We calculate the mean nearest-neighbour distance and density of 15 crystals that contain platinum with AM05, using VASP 6.6.1, and collect the results in the table below. We compute the mean atomic mass from the formula rather than from the simulations.

```json
[
  {"crystal": "Al4Ni3Cu2Pt", "structure": "P3m1", "mean nearest-neighbour distance (Å)": 2.39, "mean atomic mass (u)": 61, "density (g/cm³)": 7.40},
  {"crystal": "Co2Ni5Pt", "structure": "P4/mmm", "mean nearest-neighbour distance (Å)": 2.46, "mean atomic mass (u)": 76, "density (g/cm³)": 11.44},
  {"crystal": "CoPtSi2", "structure": "Pmc2_1", "mean nearest-neighbour distance (Å)": 2.29, "mean atomic mass (u)": 78, "density (g/cm³)": 9.93},
  {"crystal": "TiAlCuPt", "structure": "F-43m", "mean nearest-neighbour distance (Å)": 2.63, "mean atomic mass (u)": 83, "density (g/cm³)": 9.84},
  {"crystal": "AlCuPt", "structure": "P3m1", "mean nearest-neighbour distance (Å)": 2.55, "mean atomic mass (u)": 95, "density (g/cm³)": 11.46},
  {"crystal": "AlCoAgPt", "structure": "F-43m", "mean nearest-neighbour distance (Å)": 2.62, "mean atomic mass (u)": 97, "density (g/cm³)": 11.70},
  {"crystal": "AlAgPtRh", "structure": "Pmmm", "mean nearest-neighbour distance (Å)": 2.69, "mean atomic mass (u)": 108, "density (g/cm³)": 12.38},
  {"crystal": "VPt", "structure": "P4/mmm", "mean nearest-neighbour distance (Å)": 2.66, "mean atomic mass (u)": 123, "density (g/cm³)": 14.92},
  {"crystal": "FePt", "structure": "P4/mmm", "mean nearest-neighbour distance (Å)": 2.64, "mean atomic mass (u)": 125, "density (g/cm³)": 15.75},
  {"crystal": "NiPt", "structure": "R-3m", "mean nearest-neighbour distance (Å)": 2.60, "mean atomic mass (u)": 127, "density (g/cm³)": 16.31},
  {"crystal": "AgPt", "structure": "Pmmn", "mean nearest-neighbour distance (Å)": 2.74, "mean atomic mass (u)": 151, "density (g/cm³)": 16.05},
  {"crystal": "AlPt3", "structure": "Cu3Au type", "mean nearest-neighbour distance (Å)": 2.73, "mean atomic mass (u)": 153, "density (g/cm³)": 17.61},
  {"crystal": "Pt4GeSn", "structure": "P-6m2", "mean nearest-neighbour distance (Å)": 2.63, "mean atomic mass (u)": 162, "density (g/cm³)": 16.90},
  {"crystal": "Pt2SnBi", "structure": "P-6m2", "mean nearest-neighbour distance (Å)": 2.74, "mean atomic mass (u)": 179, "density (g/cm³)": 14.08},
  {"crystal": "AuPt", "structure": "R-3m", "mean nearest-neighbour distance (Å)": 2.80, "mean atomic mass (u)": 196, "density (g/cm³)": 20.58}
]
```

Sorting by mean nearest-neighbour distance, we find that the mean atomic mass mostly rises along with it. AlAgPtRh departs from this tendency. Its mean nearest-neighbour distance is larger than that of Pt4GeSn (2.69 Å against 2.63 Å), but its mean atomic mass is lower (108 u against 162 u). AuPt gives the largest mean nearest-neighbour distance, 2.80 Å. At the other end, CoPtSi2 gives 2.29 Å. AlCoAgPt and Pt4GeSn have nearly the same mean nearest-neighbour distance (2.62 Å and 2.63 Å), but clearly different values of the mean atomic mass (97 u and 162 u).